The table that follows reports the minimum direct gap and surface energy of 12 films with (101) faces, each calculated with PBEsol in GPAW 26.7.0.

| crystal | crystal structure | film | minimum direct gap (eV) | surface energy (J/m²) |
|---|---|---|---|---|
| SnF2(101) | P4_12_12 | 8.6 Å | 3.649 | 0.13 |
| TeO2(101) | P4_12_12 | 4.1 Å | 2.147 | 0.27 |
| KInTe2(101) | I4/mcm | 8.3 Å | 1.430 | 0.37 |
| SrCaF4(101) | P4/mmm | 9.7 Å | 6.491 | 0.38 |
| InTlTe2(101) | I4/mcm | 8.1 Å | 1.055 | 0.41 |
| NaInTe2(101) | I4/mcm | 10.8 Å | 1.108 | 0.42 |
| Bi2TeO2(101) | I4/mmm | 3.8 Å | 1.427 | 0.43 |
| Ca4SiGe(101) | P4/mmm | 4.1 Å | 0.716 | 0.53 |
| TiO2(101) | I4_1/amd | 10.5 Å | 2.994 | 0.58 |
| BaZn2As2(101) | I4/mmm | 11.7 Å | 0.397 | 0.64 |
| YVO4(101) | I4_1/a | 13.7 Å | 2.921 | 1.01 |
| BeO(101) | P4_2/mnm | 11.6 Å | 6.045 | 2.22 |

The values of the surface energy span from 0.13 J/m², found for SnF2(101), to 2.22 J/m², found for BeO(101). Across these crystals, knowing the minimum direct gap says little about the surface energy. Of the entries, 5 crystals contain oxygen, and their mean surface energy is 0.90 J/m², whereas the remaining crystals average 0.41 J/m².